Let me start with what is in the table: 9 crystals of space group Imm2 that contain phosphorus and their density, formation energy and lattice parameter c, each value from an unnamed-code calculation with PBE+D3(BJ).

\begin{tabular}{lrrr}
\hline
crystal & density (g/cm³) & formation energy (eV/atom) & c (Å) \\
\hline
InB3P2N2 & 3.45 & 0.099 & 5.529 \\
AlBP2 & 2.34 & -0.046 & 5.696 \\
Al2B2P3N & 2.45 & -0.255 & 5.436 \\
GaB3P2N2 & 2.80 & -0.041 & 5.092 \\
Ga3Sb2P & 5.23 & -0.176 & 5.887 \\
Al2B2PN3 & 2.66 & -0.650 & 4.460 \\
Al4B4P5N3 & 2.58 & -0.278 & 5.001 \\
AlB3P4 & 2.24 & 0.254 & 5.987 \\
AlB3P2N2 & 2.21 & -0.209 & 5.005 \\
\hline
\end{tabular}

If we look down the lattice parameter c column, AlB3P4 has the largest lattice parameter c, 5.987 Å, while Al2B2PN3 has the smallest lattice parameter c, 4.460 Å. There's a trend here: go to a higher formation energy and the lattice parameter c tends to be larger too. One exception is InB3P2N2 against Ga3Sb2P: InB3P2N2 has the higher formation energy (0.099 eV/atom against −0.176 eV/atom), yet its lattice parameter c is smaller, 5.529 Å against 5.887 Å. For AlB3P2N2 5.005 Å, GaB3P2N2 5.092 Å, InB3P2N2 5.529 Å, where one element steps down a group, the lattice parameter c increases from each crystal to the next.